For 15 crystals of three elements we have calculated the densities of states near the Fermi level with r2SCAN+rVV10, using VASP 6.6.1, and the results are collected in the following table. A word on the structures: they were relaxed with r2SCAN before the calculations reported here. Unlike the other columns, the mean atomic mass is not calculated but follows from the formula alone.

```
crystal            DOS within 0.2 eV of the Fermi level (states/eV per atom)  mean atomic mass (u)
TiCoSi4 (Amm2)                                                          0.54                 36.52
CoNiSi2 (P2_1)                                                          0.39                 43.45
Ni3Cu3Si2 (Pmm2)                                                        0.47                 52.86
NbMoN2 (Imm2)                                                           0.36                 54.22
Cd4HgO5 (I4/m)                                                          0.14                 73.02
ZrTiSe4 (R-3m)                                                          0.46                 75.83
Ca4InBi (P4mm)                                                          0.67                 80.69
Hf4CN3 (R-3m)                                                           0.26                 96.00
In3Cu3Sn2 (P4mm)                                                        0.38                 96.56
TaW3Si5 (Cm)                                                            0.35                 96.99
BaRh2As2 (I4/mmm)                                                       0.66                 98.60
Ag3Pd3Sn2 (P-6m2)                                                       0.41                110.04
Pt4Si3Ge (Pm)                                                           0.22                117.15
La2Ag3Pt3 (Amm2)                                                        0.46                148.33
InW6Sn (Pm-3)                                                           0.52                167.07
```

Of all the crystals in the table, Ca4InBi has the highest density of states near the Fermi level, 0.67 states/eV per atom, and Cd4HgO5 the lowest, 0.14 states/eV per atom. Between the density of states near the Fermi level and the mean atomic mass no clear relation can be seen in this table. It is useful to split the table. The 3 crystals that contain indium average 0.52 states/eV per atom in density of states near the Fermi level, while the others average 0.39 states/eV per atom.